## Computed volume per atom and formation energy of crystals of space group I-4

This page collects the volume per atom and formation energy of 8 crystals of space group I-4, as calculated with SevenNet-l3i5 in SevenNet. The column for mean atomic mass is derived from the formula alone and is not a calculated result.

<table>
<tr><th>crystal</th><th>volume per atom (Å³)</th><th>mean atomic mass (u)</th><th>formation energy (eV/atom)</th></tr>
<tr><td>In2CdSe4</td><td>30.46</td><td>93.99</td><td>-0.5867</td></tr>
<tr><td>MgCdPb2P4</td><td>28.03</td><td>84.38</td><td>-0.0016</td></tr>
<tr><td>AlInCu2Se4</td><td>23.75</td><td>73.10</td><td>-0.5397</td></tr>
<tr><td>ZnAl2S4</td><td>21.35</td><td>35.37</td><td>-1.0259</td></tr>
<tr><td>AlInCu2S4</td><td>20.14</td><td>49.64</td><td>-0.6565</td></tr>
<tr><td>AlGaCu2S4</td><td>18.91</td><td>44.00</td><td>-0.7051</td></tr>
<tr><td>BaSrZrTiO6</td><td>13.80</td><td>46.00</td><td>-3.1614</td></tr>
<tr><td>Si4SnC5</td><td>11.47</td><td>29.11</td><td>-0.0158</td></tr>
</table>

Broadly speaking, crystals whose volume per atom is larger mostly have a higher mean atomic mass too. This does not hold for ZnAl2S4 and BaSrZrTiO6. The volume per atom of ZnAl2S4 is larger (21.35 Å³ against 13.80 Å³), but its mean atomic mass of 35.37 u is lower than the 46.00 u of BaSrZrTiO6. Taking only the 3 crystals that contain indium, the mean volume per atom is 24.78 Å³. For the others it is 18.71 Å³. In this set, Si4SnC5 has the smallest volume per atom, at 11.47 Å³, and In2CdSe4 the largest volume per atom, at 30.46 Å³.

Bear in mind that such calculations cannot tell us whether each of these crystals can be made, and some exist only on paper.